Electron affinity and minimum direct gap of films that contain oxygen

Below are 9 films that contain oxygen with their electron affinity and minimum direct gap. I computed every value in VASP at the rVV10 level. All structures come from an earlier relaxation with PBEsol, and I used them as they were.

| crystal | crystal structure | film | electron affinity (eV) | minimum direct gap (eV) |
|---|---|---|---|---|
| HfO2(100) | Pca2_1 | 5.2 Å | 3.577 | 3.965 |
| SiO2(110) | rutile | 14.8 Å | 4.208 | 3.789 |
| LiTaO3(11-20) | R3c | 7.7 Å | 4.040 | 3.110 |
| Li2O(311) | – | 14 Å, Li at the surface | 1.872 | 2.731 |
| Ba2HfO4(001) | I4/mmm | 20.0 Å | 1.416 | 2.728 |
| TaPO5(100) | – | 10 Å, O at the surface | 5.131 | 2.695 |
| Ga2O3(0001) | R-3c | 4.5 Å | 4.065 | 2.285 |
| Mg2CdO3(010) | Immm | 8.9 Å | 3.401 | 1.794 |
| Ta3P3Se2O13(100) | – | 10 Å, Se at the surface | 4.833 | 0.801 |

Of all the crystals here, HfO2(100) has the largest minimum direct gap (3.965 eV) and Ta3P3Se2O13(100) the smallest minimum direct gap (0.801 eV). Across this table, the minimum direct gap shows no clear dependence on the electron affinity.